A table of density and volume per atom for crystals that contain bismuth

The values in the following table, the density and volume per atom of 19 crystals that contain bismuth, were obtained from PBEsol calculations in GPAW. The mean atomic mass listed here follows from the formula and is not an outcome of the calculations.

| crystal | structure | density (g/cm³) | volume per atom (Å³) | mean atomic mass (u) |
|---|---|---|---|---|
| Bi2SbTe3 | P-3m1 | 8.2 | 31.0 | 154 |
| Zr2AuBiO6 | P4/mmm | 8.4 | 13.5 | 68 |
| Ba6AgBiN2 | P-6m2 | 5.9 | 32.9 | 117 |
| Mg3Bi2 | C2/m | 5.9 | 27.5 | 98 |
| K2AgBiI6 | Fm-3m | 4.6 | 42.1 | 116 |
| MgZnBiSbN4 | I-4m2 | 8.1 | 12.3 | 60 |
| Cs2AuBiI6 | P4/mmm | 5.5 | 42.9 | 143 |
| K2CuBiI6 | Fm-3m | 4.7 | 39.4 | 111 |
| AgAuBi8 | C222 | 11.3 | 29.0 | 198 |
| CsBiS2 | R-3m | 5.7 | 29.7 | 102 |
| LuSc2BiO6 | P4/mmm | 7.5 | 12.7 | 57 |
| Li3Zn2Bi2 | C2/m | 6.9 | 19.7 | 81 |
| LaBi2ClO4 | P4/mmm | 7.8 | 17.4 | 82 |
| BiO2 | C2/c | 9.5 | 14.1 | 80 |
| Ga2InBi3 | P3m1 | 7.3 | 33.6 | 147 |
| ZnPbBi2 | P4/mmm | 10.7 | 26.8 | 173 |
| Na3BiO4 | Cmmm | 5.4 | 13.0 | 43 |
| ScAlGaBiO6 | R3 | 6.8 | 11.0 | 45 |
| LaAl2BiO6 | I-42m | 7.7 | 10.8 | 50 |

Crystals with a higher mean atomic mass tend to have a larger volume per atom as well. One exception is AgAuBi8, which has a higher mean atomic mass than K2AgBiI6 (198 u against 116 u) but a smaller volume per atom (29.0 Å³ against 42.1 Å³).